What follows is a table of 7 crystals of space group Cmm2 that contain oxygen together with their band gap, volume per atom and lattice parameter c, each value calculated with AM05 in VASP 6.6.1.

```
crystal    band gap (eV)  volume per atom (Å³)  c (Å)
ZrHfTi2O8           2.32                11.453  6.170
TiIrW2O8            0.00                10.886  5.692
Ta2MoO8             1.35                13.812  3.889
Nb2MoO8             1.33                13.912  3.945
IrRuW2O8            0.00                10.872  5.648
IrW2MoO8            0.00                10.966  5.568
V2MoO8              0.88                13.146  4.137
```

With one element stepping down its group through V2MoO8 0.88 eV, Nb2MoO8 1.33 eV, Ta2MoO8 1.35 eV, the band gap rises from each member to the next. As a broad tendency, the crystals with a larger volume per atom are also the ones with a larger band gap, though not in every case. One exception is Nb2MoO8 compared with ZrHfTi2O8. Although the volume per atom of Nb2MoO8 is larger, at 13.912 Å³ against 11.453 Å³, its band gap of 1.33 eV is smaller than the 2.32 eV of ZrHfTi2O8. For the 3 entries that contain tungsten, the band gap averages 0.00 eV, compared with 1.47 eV for all other entries.

As is common for AM05, the calculated band gaps are typically smaller than measured band gaps. Calculations of this kind do not show whether all of these crystals can be made, and some of them exist only on paper.